Point defects in crystals that contain germanium compared by substitution energy and distance to the site's neighbours

Using VASP 6.6.1 with LDA, we obtained the substitution energy and distance to the site's neighbours of 11 point defects in crystals that contain germanium, listed in the table below.

| crystal | crystal structure | defect | substitution energy (eV) | mean distance to neighbours (Å) |
|---|---|---|---|---|
| GeFe2O4 | spinel | Al-doped, cell of 28 atoms | -3.6 | 1.770 |
| SiGe2C | R3m | Ga-doped, cell of 28 atoms | 0.1 | 2.315 |
| SiGe5 | C2/m | Ga-doped, cell of 24 atoms | 0.2 | 2.405 |
| Ge5Sn | P3m1 | Ga-doped, cell of 24 atoms | -0.3 | 2.413 |
| Si9Ge | R3m | As-doped, cell of 40 atoms | 0.3 | 2.420 |
| SiGe | P3m1 | As-doped, cell of 24 atoms | 0.5 | 2.455 |
| Si3Ge5 | P3m1 | As-doped, cell of 32 atoms | 0.4 | 2.461 |
| SiGe3 | P-6m2 | In-doped, cell of 32 atoms | 0.7 | 2.533 |
| Si2Ge | P3m1 | Sb-doped, cell of 36 atoms | 1.1 | 2.564 |
| W2Si3Ge | I4_1md | Ga-doped, cell of 24 atoms | 0.5 | 2.650 |
| Ge2SnTe2Se | P3m1 | Sb-doped, cell of 24 atoms | 0.6 | 3.050 |

No crystal in the table exceeds the substitution energy of Sb-doped Si2Ge, and none falls below that of Al-doped GeFe2O4. The distance to the site's neighbours and the substitution energy tend to move together. Where the distance to the site's neighbours is larger, the substitution energy is mostly higher too. An exception appears between Ga-doped W2Si3Ge (distance to the site's neighbours 2.650 Å, substitution energy 0.5 eV) and In-doped SiGe3 (distance to the site's neighbours 2.533 Å, substitution energy 0.7 eV). The distance to the site's neighbours is larger for Ga-doped W2Si3Ge, but its substitution energy is lower. The 8 crystals that contain silicon have a mean substitution energy of 0.5 eV, the others one of -1.1 eV.

Energies below refer to neutral defects, with atoms added or removed by exchange with the pure elements.